## Young's modulus, mean nearest-neighbour distance and density of crystals of four elements

The following table holds calculated Young's modulus, mean nearest-neighbour distance and density for 10 crystals of four elements. UPET was used with PET-OMAD-S for all of them.

| crystal | Young's modulus (GPa) | mean nearest-neighbour distance (Å) | density (g/cm³) |
|---|---|---|---|
| MgPbTeSe (R3m) | 64.0 | 2.91 | 6.77 |
| AlIn2Sb2P (Imm2) | 57.2 | 2.62 | 5.02 |
| CdHg3TeS3 (P3m1) | 35.7 | 2.56 | 7.13 |
| Hf2TiIrSi4 (Pm) | 157.4 | 2.50 | 9.59 |
| Sc2Cd2P2C (P-6m2) | 106.5 | 2.38 | 4.92 |
| TaNb2WC2 (P3m1) | 227.8 | 2.16 | 11.91 |
| Sc6AlGa3N10 (Amm2) | 369.6 | 2.15 | 5.12 |
| ZrTi2Mo2N5 (C2/m) | 217.5 | 2.07 | 7.38 |
| Si2Ge3SnC6 (Cm) | 316.8 | 1.93 | 5.36 |
| Lu2VPO8 (I-4m2) | 134.8 | 1.73 | 6.35 |

No crystal in the table has a Young's modulus above that of Sc6AlGa3N10, which is 369.6 GPa. No crystal has one below that of CdHg3TeS3, which is 35.7 GPa. Compare the Young's modulus with the mean nearest-neighbour distance. Where the Young's modulus is higher, the mean nearest-neighbour distance tends to be smaller. Not every pair follows the trend. For TaNb2WC2, the Young's modulus is 227.8 GPa and the mean nearest-neighbour distance is 2.16 Å. For Lu2VPO8, they are 134.8 GPa and 1.73 Å. So TaNb2WC2 has the higher Young's modulus but the larger mean nearest-neighbour distance. Compare MgPbTeSe with CdHg3TeS3. The Young's modulus is 64.0 GPa for MgPbTeSe and 35.7 GPa for CdHg3TeS3. MgPbTeSe thus has the higher Young's modulus. Its mean nearest-neighbour distance is nevertheless larger, with 2.91 Å versus 2.56 Å. This is another exception.